Calculated band gap and mean nearest-neighbour distance of sheets that contain aluminium

In the following table I have gathered the band gap and mean nearest-neighbour distance of 7 sheets that contain aluminium, which were obtained from PBE calculations carried out in SIESTA 5.4.2.

```
crystal  band gap (eV)  mean nearest-neighbour distance (Å)
VAlSe4           0.000                               2.5260
VAlS4            0.000                               2.3742
VAlTe4           0.000                               2.7696
Al2TeSe          1.799                               2.5871
Al2SeS           2.143                               2.4215
Al2BN3           3.617                               1.5935
AlB2N3           3.888                               1.5300
```

The mean nearest-neighbour distance and the band gap appear to be inversely linked, since a larger mean nearest-neighbour distance generally comes with a smaller band gap in this set. When Al2TeSe and VAlS4 are compared, the tendency is reversed: Al2TeSe has the larger mean nearest-neighbour distance, 2.5871 Å against 2.3742 Å, yet its band gap is larger, 1.799 eV against 0.000 eV.

With a mean nearest-neighbour distance of 2.3742 Å, VAlS4 is very close to Al2SeS at 2.4215 Å, yet the band gap of VAlS4 is 0.000 eV compared with 2.143 eV for Al2SeS. The 3 crystals that contain vanadium have a mean band gap of 0.000 eV, compared with 2.862 eV for the rest.